## Calculated band gaps for crystals of space group P6_3/mmc

The band gaps in the following table were computed in GPAW 26.7.0 with PBE0@PBE, for 10 crystals of space group P6_3/mmc. Before these calculations, the structures had been relaxed with PBEsol. I added the mean atomic mass for comparison. It comes from the formula, not from the calculations.

| crystal | band gap (eV) | mean atomic mass (u) |
|---|---|---|
| C | 5.0 | 12 |
| CsO | 4.4 | 74 |
| NaLiS2 | 2.7 | 24 |
| LuYO3 | 5.9 | 62 |
| GaInO3 | 3.9 | 47 |
| Si | 1.6 | 28 |
| KO | 5.1 | 28 |
| KNbO2 | 2.6 | 41 |
| MgAgBO3 | 3.1 | 32 |
| RbO | 4.8 | 51 |

- The smallest band gap belongs to Si, at 1.6 eV. The largest belongs to LuYO3, at 5.9 eV.
- I don't see a clear connection between the mean atomic mass and the band gap in these results.
- In the series KO 5.1 eV, RbO 4.8 eV, CsO 4.4 eV, only one element changes, moving down a group of the periodic table, and the band gap falls at every step.